The following table presents calculated values of the ionisation energy, minimum direct gap and electron affinity for 8 films that contain germanium. The calculations were performed in GPAW with PBEsol.

```
crystal          crystal structure                              film  ionisation energy (eV)  minimum direct gap (eV)  electron affinity (eV)
GeSnS2(010)                     Cm                             7.8 Å                    4.68                    0.922                    3.86
SiGeO4(010)                     Pc                            21.2 Å                    7.99                    2.950                    5.05
Si2Ge(100)                    Imm2                   7.8 Å, H-capped                    4.61                    1.095                    3.52
K3AuGe4(100)                  Pmmn                             6.6 Å                    2.87                    0.875                    2.07
Si3GeH(010)                      –  13 Å, H-capped, H at the surface                    4.40                    0.584                    3.90
Si4GeC(010)                     Cm                             3.6 Å                    5.12                    1.172                    4.32
CdCu2GeSe4(100)              I-42m                            14.3 Å                    5.62                    0.649                    4.98
PbGeO3(001)                   C2/m                             6.7 Å                    5.85                    1.977                    3.98
```

In most cases, a higher ionisation energy is accompanied by a larger minimum direct gap. CdCu2GeSe4(100) departs from this tendency: its ionisation energy is higher than that of Si2Ge(100) (5.62 eV against 4.61 eV), yet its minimum direct gap is smaller (0.649 eV against 1.095 eV). Among these crystals, the minimum direct gap is largest for SiGeO4(010) (2.950 eV) and smallest for Si3GeH(010) (0.584 eV).